For 13 crystals that contain iridium I ran RPBE calculations in VASP. The table shows the resulting mean nearest-neighbour distance and density. The mean atomic mass column comes straight from the chemical formula, not from the calculations.

```
crystal,structure,mean nearest-neighbour distance (Å),density (g/cm³),mean atomic mass (u)
LuYIr6B3C,P-6m2,2.3704,14.869,121.8
Ni2PdIrSi4,Pm,2.3752,7.920,66.0
LuYIr6B4,P6/mmm,2.3887,14.761,121.7
PdIrRuSi6,P3m1,2.4566,6.596,63.1
Ir2SiGe,Pmn2_1,2.4725,13.021,121.3
Al6CuIr,P-6m2,2.5226,5.451,52.2
Al2RhIr,P4/mmm,2.6152,10.475,87.3
Ti2MnIr,P4/mmm,2.6225,9.942,85.7
AlIr,CsCl type,2.6247,13.074,109.6
GaIr,CsCl type,2.6648,14.930,131.0
RhIr,Pmmm,2.7310,16.918,147.6
RhIr,P4/mmm,2.7320,16.939,147.6
TaAgIr2,Heusler,2.7632,17.209,168.3
```

The density and the mean atomic mass follow each other fairly well: a higher density mostly means a higher mean atomic mass, with some exceptions. I'd point to AlIr and Ir2SiGe as one exception. The density is 13.074 g/cm³ for AlIr and 13.021 g/cm³ for Ir2SiGe, while the mean atomic mass is 109.6 u for AlIr and 121.3 u for Ir2SiGe, so the mean atomic mass of AlIr is lower despite its higher density.

Calculations of this kind don't tell you whether all of these crystals can actually be made, and some of them exist only on paper.